For 15 crystals of space group R-3m, the density and mean nearest-neighbour distance were calculated in UPET 0.3.1 with PET-OMAD-S, and the table collects the results. The mean atomic mass followed directly from the chemical formula.

| crystal | density (g/cm³) | mean atomic mass (u) | mean nearest-neighbour distance (Å) |
|---|---|---|---|
| Au | 19.3 | 197 | 2.86 |
| GaPb | 9.2 | 138 | 3.19 |
| Rh3Pb2S2 | 10.1 | 112 | 2.45 |
| Hf4CN3 | 13.8 | 96 | 2.25 |
| KPt2S3 | 6.4 | 88 | 2.49 |
| LiInSe2 | 5.5 | 70 | 2.76 |
| TaCuN2 | 9.3 | 68 | 1.90 |
| Mg2TeSe | 4.6 | 64 | 2.81 |
| Hf2TiB6 | 9.3 | 52 | 1.99 |
| TaNb2B6 | 8.8 | 48 | 2.00 |
| ScNbC2 | 5.8 | 40 | 2.24 |
| Sc2C | 3.3 | 34 | 2.26 |
| Ti4C3 | 4.3 | 33 | 2.07 |
| Si4C | 2.6 | 25 | 2.08 |
| LiN3 | 1.9 | 12 | 1.44 |

As a tendency, crystals with a larger mean nearest-neighbour distance also showed a higher mean atomic mass. One exception was Sc2C: its mean nearest-neighbour distance was larger than that of TaCuN2 (2.26 Å against 1.90 Å), yet its mean atomic mass was lower (34 u against 68 u). Another pair that did not follow the tendency was Mg2TeSe and Hf4CN3. Mg2TeSe had the larger mean nearest-neighbour distance (2.81 Å versus 2.25 Å), but its mean atomic mass was lower, at 64 u against 96 u. Au (2.86 Å) and Mg2TeSe (2.81 Å) were close in mean nearest-neighbour distance but far apart in mean atomic mass, at 197 u and 64 u.